Listed here are 7 crystals that contain arsenic with their volume per atom and minimum direct gap. All values were calculated with PBE in GPAW.

```
crystal     structure  volume per atom (Å³)  minimum direct gap (eV)
B4AsN3          P-43m                 7.824                     0.58
AlB2As3          Imm2                16.840                     0.82
Al3BAs4         P-4m2                21.049                     0.88
Ga4As3P         P-43m                23.277                     0.44
NaHgAsS3           Cc                24.857                     1.85
Al2InSbAs2       P3m1                27.539                     0.23
KHfAsCl2        P-6m2                30.693                     1.01
```

The minimum direct gap and the volume per atom show no clear relation in this table. At 1.85 eV, the minimum direct gap of NaHgAsS3 is the largest in the table, while Al2InSbAs2 has the smallest, 0.23 eV.